Values of defect formation energy, maximum shift of a host atom and outward shift of the neighbours in point defects in crystals that contain sodium

Below are 9 point defects in crystals that contain sodium with their defect formation energy, maximum shift of a host atom and outward shift of the neighbours, each calculated with r2SCAN using GPAW.

\begin{tabular}{lrrrrr}
\hline
crystal & crystal structure & defect & defect formation energy (eV) & max. shift of a host atom (Å) & mean outward shift of neighbours (Å) \\
\hline
NaCuSe & P4/nmm & Cu vacancy, cell of 23 atoms & -0.09 & 0.146 & 0.0 \\
NaPSe2 & C2/m & Se vacancy (5-fold site), cell of 31 atoms & 1.93 & 1.055 & -1.0 \\
Na6BrClO2 & Fm-3m & Br-on-Cl antisite, cell of 40 atoms & 0.22 & 0.022 & 0.0 \\
NaAlSi & P4/nmm & Al-on-Na antisite, cell of 24 atoms & 1.78 & 0.100 & 0.0 \\
NaSbTe2 & R-3m & Te-on-Na antisite, cell of 28 atoms & 2.48 & 0.101 & 0.0 \\
Na2H & CdI2 type & Na vacancy, cell of 26 atoms & 0.07 & 0.209 & 0.2 \\
NaAlI4 & Pnma & I vacancy (site 1 of 3), cell of 23 atoms & 2.85 & 0.211 & -0.2 \\
Na3AgS2 & Ibam & S vacancy, cell of 23 atoms & 3.75 & 0.410 & -0.4 \\
Na3P & P6\_3/mmc & Na vacancy (9-fold site), cell of 23 atoms & 0.95 & 0.442 & -0.3 \\
\hline
\end{tabular}

The Na vacancy in Na2H shows the largest outward shift of the neighbours in the table, at 0.2 Å, while the Se vacancy in NaPSe2 shows the smallest outward shift of the neighbours, at −1.0 Å. A larger outward shift of the neighbours generally goes along with a smaller maximum shift of a host atom in this table, although the trend is not strict. Against the trend, the maximum shift of a host atom of the Na vacancy in Na2H is larger than that of the Br-on-Cl antisite in Na6BrClO2, 0.209 Å against 0.022 Å, although its outward shift of the neighbours is larger, 0.2 Å against 0.0 Å. These energies describe neutral defects. The pure elements serve as the source and sink for exchanged atoms.